**Computed maximum shift of a host atom and gap between filled and empty levels of selected point defects in crystals that contain tantalum**

The table lists the maximum shift of a host atom and gap between filled and empty levels of 7 point defects in crystals that contain tantalum, calculated with PBEsol in Quantum ESPRESSO.

\begin{tabular}{lrrrr}
\hline
crystal & crystal structure & defect & max. shift of a host atom (Å) & gap between filled and empty levels (eV) \\
\hline
Ba2ScTaO6 & P4/mmm & Ta interstitial, cell of 31 atoms & 2.863 & 0.0 \\
LiTaO3 & R3c & Ta-on-Li antisite, cell of 40 atoms & 0.177 & 0.1 \\
Li2TaNbO6 & R3 & Ta-on-Li antisite (site 2 of 2), cell of 40 atoms & 0.178 & 0.1 \\
TaSbO5 & Pm & Sb-on-Ta antisite, cell of 28 atoms & 0.128 & 1.0 \\
TaNbAs2 & Imm2 & As vacancy (next to 2 Nb and 4 Ta), −2.4\% biaxial strain in the (001) plane, cell of 35 atoms & 0.058 & 0.0 \\
Ta2O5 & Pbam & O vacancy (site 3 of 3), cell of 27 atoms & 0.480 & 0.9 \\
LaYTa2O8 & P2 & O interstitial, cell of 25 atoms & 0.751 & 3.8 \\
\hline
\end{tabular}

No correlation between maximum shift of a host atom and gap between filled and empty levels can be identified from these values. Among the listed crystals, maximum shift of a host atom is largest for the Ta interstitial in Ba2ScTaO6 (2.863 Å) and smallest for the As vacancy in TaNbAs2 (0.058 Å).